### Defect formation energy and density of states near the Fermi level of point defects in crystals that contain tungsten

Below are defect formation energy and density of states near the Fermi level of 10 point defects in crystals that contain tungsten. All values come from PBE calculations in Quantum ESPRESSO.

```
crystal,crystal structure,defect,defect formation energy (eV),DOS within 0.4 eV of the Fermi level (states/eV per atom)
ZrW2,cubic Laves,"Zr vacancy, cell of 23 atoms",5.8,0.77
TaWCN,Pmm2,"N vacancy, cell of 31 atoms",3.9,0.24
NbWCN,Pmm2,"N vacancy, cell of 31 atoms",3.8,0.26
ReWO6,P4/mmm,"O vacancy (next to 1 Re and 1 W), cell of 31 atoms",3.4,0.26
Nb3W2C2N3,P3m1,"C vacancy (site 1 of 2), cell of 39 atoms",3.1,0.27
Al12W,Im-3,"W-on-Al antisite, cell of 26 atoms",2.0,0.39
Al5CuWMo,P4/mmm,"Mo-on-Al antisite (next to 8 Al and 4 W), cell of 32 atoms",1.3,0.30
WGe2,I4/mmm,"W vacancy, cell of 26 atoms",1.2,0.25
TaW,Cmmm,"Ta-on-W antisite, cell of 32 atoms",0.2,0.76
WB2,P6_3/mmc,"B vacancy (site 2 of 3), cell of 47 atoms",-0.5,0.29
```

The density of states near the Fermi level is highest for the Zr vacancy in ZrW2, at 0.77 states/eV per atom, and lowest for the N vacancy in TaWCN, at 0.24 states/eV per atom. In this set, the defect formation energy does not follow the density of states near the Fermi level in any clear way. Similar density of states near the Fermi level does not mean similar defect formation energy: the Zr vacancy in ZrW2 and the Ta-on-W antisite in TaW have 0.77 states/eV per atom and 0.76 states/eV per atom, but 5.8 eV and 0.2 eV.

The defects carry no charge, and atoms added or removed are taken from or given to the pure elements.